Volume per atom, band gap and density for a set of crystals of space group Imm2

This table lists the volume per atom, band gap and density of 16 crystals of space group Imm2, which I calculated with r2SCAN in the unnamed code. Whether each of these crystals can be made is not something these calculations can tell. A few exist only on paper.

```
crystal     volume per atom (Å³)  band gap (eV)  density (g/cm³)
Al2Ga3P5                  20.383           1.88             3.41
Al2W2S7O                  18.638           0.00             4.92
KCuSbO3                   13.974           0.00             5.39
Hf2GeSnO8                 11.654           2.72             8.03
Zr3HfSi8                  16.607           0.00             5.64
YTaO4                     21.903           4.97             4.22
TiAu3Pt5                  15.896           0.00            18.74
Ga3SbAs2                  24.659           0.50             5.40
WMoN2                     10.134           0.00            12.61
HfNb3O8                   12.033           0.00             6.73
TbYAl8                    18.803           0.00             4.09
Sr2Ca2As2O                25.148           1.47             3.97
W4SiGe7                   14.854           0.00            11.85
KYNiO3                    12.907           0.73             5.03
Cu2SnO3                   12.957           0.00             6.28
Ti2RuCN2                   9.873           0.00             6.64
```

Most crystals with a higher density come out with a smaller volume per atom. This does not hold for TiAu3Pt5 and Ti2RuCN2: TiAu3Pt5 has the higher density of the two, 18.74 g/cm³ against 6.64 g/cm³, and still the larger volume per atom, 15.896 Å³ against 9.873 Å³.

Compared with Ti2RuCN2, TiAu3Pt5 is denser although its volume per atom is larger. Density equals the mean atomic mass divided by the volume per atom, and the mean atomic mass of TiAu3Pt5 is 179.4 u, against 39.5 u for Ti2RuCN2. That explains it. KCuSbO3 and Ga3SbAs2 have nearly the same density (5.39 g/cm³ and 5.40 g/cm³), but clearly different volume per atom: 13.974 Å³ against 24.659 Å³.